### Calculated mean nearest-neighbour distance, density and minimum direct gap of crystals of space group P-4m2

We calculated the mean nearest-neighbour distance, density and minimum direct gap of 7 crystals of space group P-4m2 with LDA, using ABINIT, and list them in the following table.

```
crystal,mean nearest-neighbour distance (Å),density (g/cm³),minimum direct gap (eV)
GaAlN2,1.8896,4.886,3.11
Al2SbAs,2.5087,4.128,0.64
Si7Ge,2.3418,2.811,0.54
InAlN2,1.9561,5.686,1.33
AlBN2,1.6783,3.481,3.03
GaIn3P4,2.4585,4.788,0.74
Si7Sn,2.3725,3.099,0.24
```

A higher density mostly goes with a larger minimum direct gap, though not in every case. GaIn3P4 runs against this trend: its density is higher than that of AlBN2 (4.788 g/cm³ against 3.481 g/cm³), yet its minimum direct gap is smaller (0.74 eV against 3.03 eV). The mean density is 4.545 g/cm³ among the 4 crystals that contain aluminium and 3.566 g/cm³ among the rest. InAlN2 has the highest density (5.686 g/cm³) and Si7Ge the lowest density (2.811 g/cm³).